VASP calculations with r2SCAN+rVV10 provided the volume per atom, effective electron mass and minimum direct gap of the 11 crystals that contain germanium in the table. The mean atomic mass given in the table derives from the formula alone.

| crystal | volume per atom (Å³) | electron mass (mₑ) | mean atomic mass (u) | minimum direct gap (eV) |
|---|---|---|---|---|
| Mg3GeO4 (Cm) | 10.554 | 0.47 | 26 | 3.06 |
| GeSiC2 (P-4m2) | 11.050 | 0.30 | 31 | 2.13 |
| Si2GeO6 (C2) | 12.568 | 0.51 | 25 | 5.63 |
| In2Ge2O5 (P-3m1) | 13.287 | 0.20 | 51 | 0.60 |
| SiGeSnO6 (P2) | 17.187 | 0.49 | 35 | 3.55 |
| HfSiGeO6 (P2) | 17.943 | 0.60 | 42 | 5.04 |
| Ge3Te2Se (P3m1) | 25.648 | 0.22 | 92 | 0.71 |
| Ge2Bi2Se5 (P-3m1) | 25.923 | 0.17 | 106 | 0.60 |
| GeBi3SbSe7 (P3m1) | 27.466 | 0.17 | 115 | 0.50 |
| Sc2GeTe4 (I-4m2) | 28.831 | 0.44 | 96 | 0.47 |
| La2GeI2 (R-3m) | 37.660 | 0.45 | 121 | 0.60 |

Of the crystals listed, La2GeI2 has the largest volume per atom (37.660 Å³) and Mg3GeO4 the smallest (10.554 Å³). Where the mean atomic mass is higher, the volume per atom is mostly larger too. Mg3GeO4 departs from this tendency: its mean atomic mass is higher than that of Si2GeO6 (26 u against 25 u), yet its volume per atom is smaller (10.554 Å³ against 12.568 Å³). Averaged over the 5 crystals that contain oxygen, the volume per atom is 14.308 Å³. Over the other crystals it is 26.096 Å³.